**Crystals that contain mercury: calculated minimum optical phonon frequency and bulk modulus**

For 9 crystals that contain mercury, the minimum optical phonon frequency and bulk modulus were calculated with PBE, using Quantum ESPRESSO. The results are given in the table below.

| crystal | structure | min. optical phonon at Γ (cm⁻¹) | bulk modulus (GPa) |
|---|---|---|---|
| HgF2 | fluorite | 165 | 86 |
| LiHgP | half-Heusler | 141 | 52 |
| HgSiPN | P3m1 | 59 | 87 |
| MgHgO2 | P3m1 | 41 | 90 |
| Mg3HgS4 | P3m1 | 33 | 54 |
| Zn2CdHgS4 | P3m1 | 26 | 58 |
| HgS | wurtzite | 24 | 50 |
| Cd2HgSeS2 | P3m1 | 24 | 49 |
| Hg3TeSeS | P3m1 | 17 | 40 |

The highest minimum optical phonon frequency in the table belongs to HgF2, at 165 cm⁻¹, and the lowest to Hg3TeSeS, at 17 cm⁻¹. The table shows a tendency for the minimum optical phonon frequency to be higher in crystals whose bulk modulus is higher. An exception is found in MgHgO2 and HgF2: although the bulk modulus of MgHgO2 is higher (90 GPa against 86 GPa), its minimum optical phonon frequency is lower than that of HgF2 (41 cm⁻¹ against 165 cm⁻¹). For HgF2 and HgSiPN, the bulk modulus is nearly equal (86 GPa and 87 GPa), while the minimum optical phonon frequency differs markedly (165 cm⁻¹ and 59 cm⁻¹). Calculations of this sort leave open whether all these crystals can be made. Some of them have so far existed only on paper.